The table lists the Young's modulus and transverse speed of sound of 9 elemental crystals, calculated with SCC-DFTB in DFTB+.

```
crystal,structure,Young's modulus (GPa),transverse speed of sound (km/s)
C,Ia-3,1295.5,12.848
C,P6_3/mmc,1256.1,12.668
C,R-3,1224.8,12.538
C,P4_32_12,1129.6,12.066
Si,R-3,154.1,4.913
Si,diamond,153.4,5.198
Si,P6_3/mmc,153.3,5.198
Si,C2/m,139.2,5.049
Si,Cmcm,124.5,4.835
```

- The transverse speed of sound and the Young's modulus generally rise together across the table.
- The tendency does not hold for Si (P6_3/mmc) and Si (R-3). The transverse speed of sound of Si (P6_3/mmc) is higher, 5.198 km/s against 4.913 km/s, but its Young's modulus, 153.3 GPa, is lower than that of Si (R-3), 154.1 GPa.
- For the 4 crystals that contain carbon, the mean Young's modulus is 1226.5 GPa. For the remaining crystals it is 144.9 GPa.
- C (Ia-3) shows the highest Young's modulus, 1295.5 GPa, while Si (Cmcm) shows the lowest Young's modulus, 124.5 GPa.